The interlayer binding energy, layer spacing, mean nearest-neighbour distance and band gap of sheets that contain sulfur

The table lists the interlayer binding energy, layer spacing, mean nearest-neighbour distance and band gap of 13 sheets that contain sulfur, calculated with PBE+D3(BJ) in VASP.

| crystal | form | binding energy of the two layers (J/m²) | layer spacing (Å) | mean nearest-neighbour distance (Å) | band gap (eV) |
|---|---|---|---|---|---|
| ZrSeS | turned 180°, S over Se | 0.28 | 6.4656 | 2.60 | 0.43 |
| WS2 | turned 180°, S over S | 0.37 | 6.6521 | 2.41 | 1.66 |
| NbS2 | parallel, S over a deeper S | 0.56 | 5.7625 | 2.47 | 0.00 |
| PtSeS | parallel, S over Se | 0.28 | 6.0729 | 2.44 | 0.89 |
| NbSO | turned 180°, O over S | 0.34 | 5.9157 | 2.22 | 0.00 |
| BeSiCS | turned 180°, S over C | 0.28 | 6.5480 | 1.89 | 0.00 |
| TiS2 | parallel, S over S | 0.34 | 6.1349 | 2.41 | 0.00 |
| TaS2 | turned 180°, S over Ta | 0.50 | 6.0337 | 2.47 | 0.00 |
| TiSeS | parallel, S over Se | 0.35 | 6.3443 | 2.45 | 0.00 |
| Al2SeS | parallel, Se over a hollow | 0.27 | 8.0110 | 2.38 | 1.72 |
| In2S3 | parallel, S over a deeper S | 0.34 | 8.8323 | 2.58 | 0.84 |
| MoSeS | parallel, Se over S | 0.35 | 6.8244 | 2.45 | 1.03 |
| SnS2 | parallel, S over S | 0.19 | 6.5993 | 2.58 | 1.49 |

Although PtSeS and TiS2 share almost the same layer spacing (6.0729 Å, 6.1349 Å), their band gaps differ clearly, at 0.89 eV and 0.00 eV. Crystals with a larger layer spacing tend to have a larger band gap as well.

Compared with PtSeS, BeSiCS has a larger layer spacing, 6.5480 Å against 6.0729 Å, and nevertheless a smaller band gap, 0.00 eV against 0.89 eV. In2S3 and WS2 break the trend as well: the layer spacing of In2S3 is larger (8.8323 Å against 6.6521 Å), while its band gap is smaller (0.84 eV against 1.66 eV).